We report the Poisson's ratio, longitudinal speed of sound, Young's modulus and volume per atom of 19 crystals that contain zinc, calculated at the SevenNet-l3i5 level with SevenNet.

```
crystal         structure  Poisson's ratio  longitudinal speed of sound (km/s)  Young's modulus (GPa)  volume per atom (Å³)
Zn2CdNiO4              Cm           0.4101                                 4.6                     51                 13.42
ZnCdO2             Pmc2_1           0.3899                                 5.0                     74                 14.60
MnZnSO               P3m1           0.3891                                 5.0                     51                 17.03
LaZnPt4              Cmmm           0.3817                                 3.7                    104                 18.83
Zn3CdO4                Cm           0.3808                                 5.3                     86                 13.48
MgZn4HgO6              Cm           0.3794                                 5.1                     83                 13.29
MgZnSi2O6            P2/m           0.3696                                 7.3                    123                  9.83
ZnCdCu2O4          P4/mmm           0.3640                                 5.6                    130                 10.83
Mn3Zn4Pt             Cmmm           0.3577                                 3.8                     80                 13.93
MgZn5O6                Cm           0.3571                                 6.0                    109                 12.38
Zn4SiGe3As8            C2           0.3490                                 4.2                     53                 23.43
TaNb3Zn2Ge4Sb2       I4mm           0.3450                                 4.8                    126                 18.48
Ca3ZnF8              Cmmm           0.3350                                 5.9                     70                 15.25
ZnCdHg2Te4          I-42m           0.3324                                 2.9                     36                 34.80
Sc3Zn2GaO8             Cm           0.3312                                 7.1                    155                 12.12
Zn3Si2GeP6           P31m           0.3168                                 5.1                     66                 20.03
CaHf4Zn2SnO12        Immm           0.3086                                 5.9                    200                 12.55
Mg2MnZnO4            P4mm           0.2898                                 6.8                    169                 10.24
Mg3ZnO4              R-3m           0.2656                                 7.7                    207                  9.78
```

Crystals with a higher longitudinal speed of sound tend to have a smaller volume per atom. This does not hold for Zn3Si2GeP6 and Mn3Zn4Pt: Zn3Si2GeP6 has the higher longitudinal speed of sound (5.1 km/s against 3.8 km/s), but its volume per atom is larger (20.03 Å³ against 13.93 Å³).

Crystals that contain oxygen (12 in total) have a mean volume per atom of 12.46 Å³, against 20.68 Å³ for the others. Volumes per atom range from 9.78 Å³ for Mg3ZnO4 to 34.80 Å³ for ZnCdHg2Te4.